In VASP 6.6.1, we ran PBE calculations on 12 crystals of space group Im-3m. The table holds the resulting volume per atom and density. The mean atomic mass follows from the formula of each crystal, so it is not a calculated result.

```
crystal	volume per atom (Å³)	density (g/cm³)	mean atomic mass (u)
Li7B	14.95	0.8	7
Li4Ru	19.32	2.2	26
Li5Ti3	16.59	2.2	22
Rb4O	44.00	2.7	72
Cs4Au	78.83	3.1	146
LuBe4	21.95	3.2	42
Mg4CdS3	19.10	3.3	38
Al4Ag	21.07	3.4	43
Cs4La3B	46.08	4.3	120
HfB3	11.85	7.4	53
Pb4As	35.03	8.6	181
CsW3	21.13	13.4	171
```

The volume per atom ranges from 11.85 Å³ for HfB3 to 78.83 Å³ for Cs4Au. The volume per atom and the mean atomic mass tend to move together in this table, although not every pair of crystals follows the pattern. Li4Ru and HfB3 go against this tendency. The volume per atom is 19.32 Å³ for Li4Ru and 11.85 Å³ for HfB3, so it is larger for Li4Ru, but the mean atomic mass of Li4Ru is lower: 26 u compared with 53 u. Rb4O is another exception. Its volume per atom of 44.00 Å³ is larger than the value of 21.13 Å³ for CsW3, yet its mean atomic mass, 72 u, is lower than that of CsW3 (171 u). On average, the volume per atom is 48.68 Å³ for the 3 crystals that contain caesium. For the remaining crystals it is 22.65 Å³. Al4Ag and CsW3 have nearly the same volume per atom (21.07 Å³ and 21.13 Å³), but their mean atomic mass differs clearly: 43 u against 171 u.

PBE usually gives volumes slightly larger than measured, and so densities slightly too low.